# Elastic constant C12, volume per atom, elastic constant C33 and formation energy for a set of crystals that contain mercury

I calculated elastic constant C12, volume per atom, elastic constant C33 and formation energy for 15 crystals that contain mercury with PET-OMAD-S, using UPET. The results are collected in the table below.

```
crystal     structure  C12 (GPa)  volume per atom (Å³)  C33 (GPa)  formation energy (eV/atom)
Na2HgCl3        P-3m1      18.78                23.628      40.36                      −1.227
MgHgS2           P3m1      51.67                23.875      86.77                      −0.800
BaHgAs       P6_3/mmc      48.46                29.480      43.29                      −0.703
Ti4HgPbC2       P-6m2      83.40                14.778     216.94                      −0.679
CdHgS2          P-4m2      38.39                25.014      69.18                      −0.408
CuAgHgSnS4        I-4      60.90                22.283      74.70                      −0.291
HgSnSe2        P4/mmm      59.47                24.174     107.26                      −0.291
Ga2HgTe4        I-42m      36.16                30.935      42.34                      −0.254
HgPbSeS          P3m1      33.82                31.665      55.18                      −0.249
HgSe         wurtzite      44.59                28.825      79.03                      −0.200
CdHg4Te4Se        R3m      33.93                33.387      67.32                      −0.188
Hg5Te4Se          R3m      34.43                33.464      67.49                      −0.140
Cu2HgGeTe4      I-42m      45.00                28.182      63.50                      −0.070
HgSiN2            R3m     107.58                12.235     372.09                       0.062
VInHg2As4         I-4      58.81                25.858      69.27                       0.092
```

The largest value of elastic constant C33 in this set, 372.09 GPa, is that of HgSiN2. The smallest, 40.36 GPa, is that of Na2HgCl3. Sorting by elastic constant C12 shows a tendency: the crystals with a higher elastic constant C12 mostly have a higher elastic constant C33.

This does not hold for BaHgAs and Hg5Te4Se. Although BaHgAs has the higher elastic constant C12 (48.46 GPa against 34.43 GPa), its elastic constant C33 of 43.29 GPa is lower than that of Hg5Te4Se, 67.49 GPa. I record a further deviation for CuAgHgSnS4 relative to MgHgS2: the elastic constant C12 of CuAgHgSnS4 (60.90 GPa) is higher than that of MgHgS2 (51.67 GPa), whereas the elastic constant C33 of CuAgHgSnS4 (74.70 GPa) is lower than that of MgHgS2 (86.77 GPa).